Computed maximum atomic spin moment and gap between filled and empty levels of point defects in crystals that contain oxygen

Calculations with GPAW 26.7.0 at the TASK level supply the maximum atomic spin moment and gap between filled and empty levels of the 15 point defects in crystals that contain oxygen assembled in the table. The structures had been optimised beforehand with r2SCAN, a different method from that of the present calculations.

```
crystal    crystal structure                      defect  max. spin moment of an atom (μB)  gap between filled and empty levels (eV)
CoCO3                   R-3c                       25% B                              2.93                                     0.000
NbPO5                 P4/nmm  Sn-doped, cell of 28 atoms                              0.48                                     0.000
ZnIn4CdO8              F-43m                     12.5% N                              0.30                                     0.000
Ca2Ga2O5                Ima2                      25% Cd                              0.12                                     0.000
MgZn2O3                 P3m1                     16.7% N                              0.39                                     0.000
AlGaO3                   R32                      25% Zn                              0.12                                     0.000
Zr3TiO8                P-43m                     12.5% N                              0.27                                     0.000
YBi2ClO4              P4/mmm                      25% Cd                              0.13                                     0.000
SiO2                P4_2/mnm   P-doped, cell of 24 atoms                              0.43                                     0.346
Mn3O4               I4_1/amd                    16.7% Zn                              4.43                                     0.483
SnO2                  rutile                     12.5% P                              0.39                                     0.590
La2O3                  P-3m1  Pb-doped, cell of 45 atoms                              0.20                                     0.640
YAlO3                    R32                     16.7% N                              0.30                                     1.110
TiGeO4                  Cmmm                       25% N                              0.36                                     1.145
HfGe3O8                 Cmmm                     12.5% N                              0.39                                     2.521
```

No consistent connection between the maximum atomic spin moment and the gap between filled and empty levels emerges from these data.